# Crystals that contain oxygen: band gaps from calculations

What you see in the table are the band gaps of 10 crystals that contain oxygen, calculated with r2SCAN using GPAW 26.7.0. The mean atomic mass is not a calculated result. It follows directly from the formula.

\begin{tabular}{lrr}
\hline
crystal & band gap (eV) & mean atomic mass (u) \\
\hline
CoWPb2O6 (Fm-3m) & 0.0 & 75 \\
Sr2InPO6 (P4/mmm) & 0.7 & 42 \\
Ca2ScNbO6 (P4/mmm) & 1.7 & 31 \\
Sr2OF2 (Cmmm) & 3.3 & 46 \\
InAgO (Cmme) & 0.0 & 80 \\
Sr2TaInO6 (I4/m) & 4.8 & 57 \\
RhIrO4 (Cmmm) & 0.0 & 60 \\
ZrHf2TiO8 (Pmm2) & 3.1 & 52 \\
WO2 (P4\_2/mnm) & 0.0 & 72 \\
CO2 (P4\_12\_12) & 7.4 & 15 \\
\hline
\end{tabular}

If you sort by mean atomic mass, the band gap tends to drop as you go along. It is a tendency, not a strict rule. One pair that breaks the pattern is Sr2TaInO6 and Sr2InPO6. The mean atomic mass of Sr2TaInO6 is 57 u and that of Sr2InPO6 is 42 u, yet the band gap of Sr2TaInO6, 4.8 eV, is larger than the 0.7 eV of Sr2InPO6. The same thing happens with Sr2OF2 and Ca2ScNbO6. Sr2OF2 has a higher mean atomic mass than Ca2ScNbO6 (46 u versus 31 u), and still its band gap is larger, 3.3 eV compared with 1.7 eV.